Calculations with r2SCAN in VASP 6.6.1 were carried out for 16 crystals of space group P6_3/m. The table lists the resulting density, minimum direct gap and mean nearest-neighbour distance. The mean atomic mass listed was obtained from the formula of each crystal.

<table>
<tr><th>crystal</th><th>density (g/cm³)</th><th>minimum direct gap (eV)</th><th>mean atomic mass (u)</th><th>mean nearest-neighbour distance (Å)</th></tr>
<tr><td>Sn3N4</td><td>5.859</td><td>0.5</td><td>58.88</td><td>2.032</td></tr>
<tr><td>BBr3</td><td>3.541</td><td>0.9</td><td>62.63</td><td>2.366</td></tr>
<tr><td>Si3As3N</td><td>3.776</td><td>1.5</td><td>46.15</td><td>2.011</td></tr>
<tr><td>BCl3</td><td>2.003</td><td>2.0</td><td>29.29</td><td>2.169</td></tr>
<tr><td>SiSb2O7</td><td>4.385</td><td>2.6</td><td>38.36</td><td>1.811</td></tr>
<tr><td>Ge3N4</td><td>5.256</td><td>2.6</td><td>39.13</td><td>1.836</td></tr>
<tr><td>InBr3</td><td>4.085</td><td>2.6</td><td>88.63</td><td>2.733</td></tr>
<tr><td>LaI3</td><td>5.250</td><td>2.6</td><td>129.90</td><td>3.299</td></tr>
<tr><td>BiBr3</td><td>5.095</td><td>3.3</td><td>112.17</td><td>2.915</td></tr>
<tr><td>Ge3Bi2O9</td><td>6.169</td><td>3.6</td><td>55.70</td><td>1.802</td></tr>
<tr><td>LaBr3</td><td>4.945</td><td>3.6</td><td>94.66</td><td>3.101</td></tr>
<tr><td>BiCl3</td><td>4.961</td><td>3.6</td><td>78.83</td><td>2.818</td></tr>
<tr><td>YCl3</td><td>3.361</td><td>4.5</td><td>48.81</td><td>2.764</td></tr>
<tr><td>LaCl3</td><td>3.792</td><td>4.5</td><td>61.31</td><td>2.953</td></tr>
<tr><td>Si3N4</td><td>3.202</td><td>5.2</td><td>20.04</td><td>1.731</td></tr>
<tr><td>SiP2O7</td><td>2.901</td><td>7.0</td><td>20.20</td><td>1.540</td></tr>
</table>

As a rule, where the mean nearest-neighbour distance was larger, the mean atomic mass was higher too. Against the tendency, BCl3 shows a larger mean nearest-neighbour distance than Ge3Bi2O9 (2.169 Å vs. 1.802 Å), while its mean atomic mass is lower (29.29 u vs. 55.70 u). The mean nearest-neighbour distance increased at every step down the group: Si3N4 1.731 Å, Ge3N4 1.836 Å, Sn3N4 2.032 Å. LaI3 came out with the largest mean nearest-neighbour distance, 3.299 Å. At the other end, SiP2O7 gave 1.540 Å.